## Table of density of states near the Fermi level and Fermi velocity for crystals that contain aluminium

Calculated values, PBEsol in FLEUR MaX-R8.1: density of states near the Fermi level and Fermi velocity for 16 crystals that contain aluminium, one row per crystal. The structures are not relaxed at this level. I took them from a PBE relaxation done beforehand.

\begin{tabular}{lrr}
\hline
crystal & DOS within 0.2 eV of the Fermi level (states/eV per atom) & mean Fermi velocity (×10⁵ m/s) \\
\hline
AlAgTe2 (P-3m1) & 0.18 & 4.9 \\
Al2Cu (CdI2 type) & 0.23 & 10.4 \\
AlRh (CsCl type) & 0.30 & 5.4 \\
AlP (WC type) & 0.31 & 11.3 \\
AlPt (P4/mmm) & 0.34 & 8.9 \\
Al3Cu (Cmmm) & 0.35 & 11.3 \\
InAlSb2 (Pmm2) & 0.42 & 9.5 \\
AlSn2 (I4/mmm) & 0.57 & 10.8 \\
YAl3 (Fm-3m) & 0.61 & 7.2 \\
Al2Co (CdI2 type) & 0.62 & 4.5 \\
AlRu (CsCl type) & 0.82 & 5.4 \\
TiAlRh2 (P4/mmm) & 0.84 & 2.9 \\
TiAlNi2 (Heusler) & 0.87 & 3.0 \\
TiAlCu2 (P4/mmm) & 0.88 & 3.3 \\
HfAl (WC type) & 1.09 & 3.8 \\
AlCo3 (Cu3Au type) & 1.60 & 1.5 \\
\hline
\end{tabular}

Crystals with a higher Fermi velocity mostly have a lower density of states near the Fermi level, though not in every case. Compare AlSn2 and AlAgTe2. The Fermi velocity of AlSn2 is higher (10.8 ×10⁵ m/s against 4.9 ×10⁵ m/s), and still its density of states near the Fermi level is higher (0.57 states/eV per atom against 0.18 states/eV per atom). InAlSb2 and AlRh likewise do not fit. I get a higher Fermi velocity for InAlSb2 (9.5 ×10⁵ m/s) than for AlRh (5.4 ×10⁵ m/s), and still the density of states near the Fermi level of InAlSb2 (0.42 states/eV per atom) is higher than that of AlRh (0.30 states/eV per atom). Of all rows, AlCo3 shows the highest density of states near the Fermi level, at 1.60 states/eV per atom. The lowest density of states near the Fermi level belongs to AlAgTe2, at 0.18 states/eV per atom.